Density of states near the Fermi level and mean nearest-neighbour distance in films with (111) faces

The table below lists the density of states near the Fermi level and mean nearest-neighbour distance of 17 films with (111) faces, all calculated with r2SCAN in VASP 6.6.1.

```
crystal	crystal structure	film	DOS within 0.2 eV of the Fermi level (states/eV per atom)	mean nearest-neighbour distance (Å)
CoSi2(111)	fluorite	12.3 Å	0.496	2.2808
Al2Cu(111)	antifluorite	9.9 Å	0.498	2.4548
FeCo3(111)	Cu3Au type	6.0 Å	0.961	2.4623
Ni3Ge(111)	Cu3Au type	8.1 Å	1.189	2.4680
Ni3Sn(111)	Cu3Au type	8.5 Å	1.249	2.5294
Ga2Au(111)	antifluorite	3.5 Å	0.355	2.5571
TaRu3(111)	Cu3Au type	8.9 Å	0.999	2.6265
Al3Cu(111)	Cu3Au type	9.0 Å	0.353	2.6706
TiAl3(111)	Cu3Au type	9.1 Å	0.368	2.7257
HgPt3(111)	Cu3Au type	4.6 Å	1.243	2.7475
Pd(111)	fcc	17.9 Å	2.175	2.7603
Al(111)	fcc	9.3 Å	0.456	2.8094
YGa3(111)	Cu3Au type	14.6 Å	0.332	2.9167
Au(111)	fcc	7.1 Å	0.294	2.9177
Th3Na(111)	Cu3Au type	8.6 Å	1.766	3.4495
Th3Y(111)	Cu3Au type	8.6 Å	1.428	3.4942
Sr(111)	bcc	10.8 Å	1.425	4.0352
```

- The density of states near the Fermi level does not follow the mean nearest-neighbour distance in any evident way here.
- If the table is divided into the 4 crystals that contain aluminium and the others, the mean density of states near the Fermi level of the two groups is 0.419 states/eV per atom and 1.070 states/eV per atom respectively.
- Among the crystals in the table, Pd(111) has the highest density of states near the Fermi level, at 2.175 states/eV per atom, and Au(111) the lowest, at 0.294 states/eV per atom.
- A similar mean nearest-neighbour distance does not guarantee a similar density of states near the Fermi level. For Pd(111) the two values are 2.7603 Å and 2.175 states/eV per atom, and for Al(111) they are 2.8094 Å and 0.456 states/eV per atom.